Maximum atomic spin moment and band gap on the k-point mesh of crystals that contain chromium

The maximum atomic spin moment and band gap on the k-point mesh in this table were calculated for 8 crystals that contain chromium with r2SCAN. The calculations were run in VASP. The crystal structures had been relaxed with PBE+U before these calculations. A gap below 0.1 eV counts as zero. The mean atomic mass is not a result of the calculations but follows directly from the formula.

| crystal | structure | mean atomic mass (u) | max. spin moment of an atom (μB) | gap on the k-point mesh (eV) |
|---|---|---|---|---|
| Cr2InSbO8 | C2/c | 39 | 2.13 | 0.0 |
| Sr2VCrO6 | Fm-3m | 37 | 2.64 | 0.6 |
| Nb2Cr2PbO9 | Cmc2_1 | 46 | 2.92 | 1.0 |
| Sr3Cr2InO8 | Pmm2 | 44 | 2.35 | 0.0 |
| CrSn9O20 | C2/m | 48 | 2.15 | 0.5 |
| MgCr2O4 | I4_1/amd | 27 | 2.86 | 2.5 |
| Na2CrPtF7 | Cc | 39 | 2.85 | 0.8 |
| Sr6Cr2Rh3O15 | R32 | 45 | 2.57 | 0.2 |

Taken as a whole, the table shows a tendency for the maximum atomic spin moment to be larger in crystals whose band gap on the k-point mesh is larger. For CrSn9O20 (band gap on the k-point mesh 0.5 eV, maximum atomic spin moment 2.15 μB) and Sr3Cr2InO8 (band gap on the k-point mesh 0.0 eV, maximum atomic spin moment 2.35 μB), the tendency fails: the larger band gap on the k-point mesh belongs to CrSn9O20, yet its maximum atomic spin moment is smaller.